Selected crystals with the wurtzite structure and their calculated mean nearest-neighbour distance, elastic constant C44 and lattice parameter c

Calculations with PET-OMat-S in UPET provided the mean nearest-neighbour distance, elastic constant C44 and lattice parameter c of the 17 crystals with the wurtzite structure collected in the following table.

```
crystal  mean nearest-neighbour distance (Å)  C44 (GPa)   c (Å)
LiCl                                  2.3841          9  6.2891
HgS                                   2.5978         14  6.9181
CdSe                                  2.6870         14  7.1583
CuO                                   1.9492         15  5.3404
CdS                                   2.5703         16  6.8325
InSb                                  2.8717         16  7.6739
ZnTe                                  2.6774         17  7.1696
InAs                                  2.6797         21  7.1738
ZnSe                                  2.4852         23  6.6484
CdO                                   2.2275         24  5.8102
InP                                   2.5783         27  6.9003
GaAs                                  2.4886         32  6.6826
GaP                                   2.3829         40  6.3969
SiGe                                  2.4205         44  6.5002
BP                                    1.9653        137  5.3052
SiC                                   1.8930        153  5.0715
BN                                    1.5661        321  4.2218
```

Crystals with a larger lattice parameter c generally have a larger mean nearest-neighbour distance as well, although the relation is not strict. One deviation concerns CuO and BP. The lattice parameter c is larger for CuO, at 5.3404 Å against 5.3052 Å, but the mean nearest-neighbour distance of CuO, 1.9492 Å, is smaller than that of BP, 1.9653 Å.

Descending one group of the periodic table in a single element gives the series CdO 2.2275 Å, CdS 2.5703 Å, CdSe 2.6870 Å, along which the mean nearest-neighbour distance increases throughout. The mean nearest-neighbour distance ranges from 1.5661 Å for BN to 2.8717 Å for InSb.